The following 6 crystals with the wurtzite structure are listed with their shear modulus and lattice parameter a, as calculated with PBE+D3 in the program VASP 6.6.1.

| crystal | shear modulus (GPa) | a (Å) |
|---|---|---|
| CdTe | 12.08 | 4.6125 |
| CdSe | 13.05 | 4.3255 |
| ZnTe | 22.72 | 4.3064 |
| GaAs | 41.28 | 4.0211 |
| ZnS | 34.07 | 3.8010 |
| SiC | 187.74 | 3.0820 |

As a rule, a larger lattice parameter a goes with a lower shear modulus, though the pattern is not strict. GaAs and ZnS go against this tendency. The lattice parameter a of GaAs is larger (4.0211 Å against 3.8010 Å), while its shear modulus is higher: 41.28 GPa against 34.07 GPa. The shear modulus ranges from 12.08 GPa for CdTe to 187.74 GPa for SiC.